# Summary of density of states near the Fermi level and Fermi velocity for crystals of two elements

Below are 8 crystals of two elements. Their density of states near the Fermi level and Fermi velocity were calculated using LDA as implemented in VASP. All structures were relaxed with r2SCAN before these calculations.

\begin{tabular}{lrrr}
\hline
crystal & structure & DOS within 0.2 eV of the Fermi level (states/eV per atom) & mean Fermi velocity (×10⁵ m/s) \\
\hline
Cr2Al & I4/mmm & 0.87 & 2.7 \\
ThPb & R-3m & 0.86 & 4.8 \\
WMo2 & CdI2 type & 0.58 & 7.4 \\
TiSi & Cmmm & 0.56 & 4.3 \\
MoB2 & P6/mmm & 0.49 & 6.5 \\
GeC & rock salt & 0.43 & 7.0 \\
NbB2 & P6/mmm & 0.34 & 8.2 \\
AlCu & CsCl type & 0.32 & 9.1 \\
\hline
\end{tabular}

Of these crystals, Cr2Al has the highest density of states near the Fermi level, at 0.87 states/eV per atom, whilst AlCu has the lowest density of states near the Fermi level, at 0.32 states/eV per atom. The density of states near the Fermi level generally runs against the Fermi velocity: where one is higher, the other is usually lower. Compare WMo2 and MoB2: 7.4 ×10⁵ m/s against 6.5 ×10⁵ m/s for the Fermi velocity, but 0.58 states/eV per atom against 0.49 states/eV per atom for the density of states near the Fermi level, so the density of states near the Fermi level of WMo2 is higher despite its higher Fermi velocity.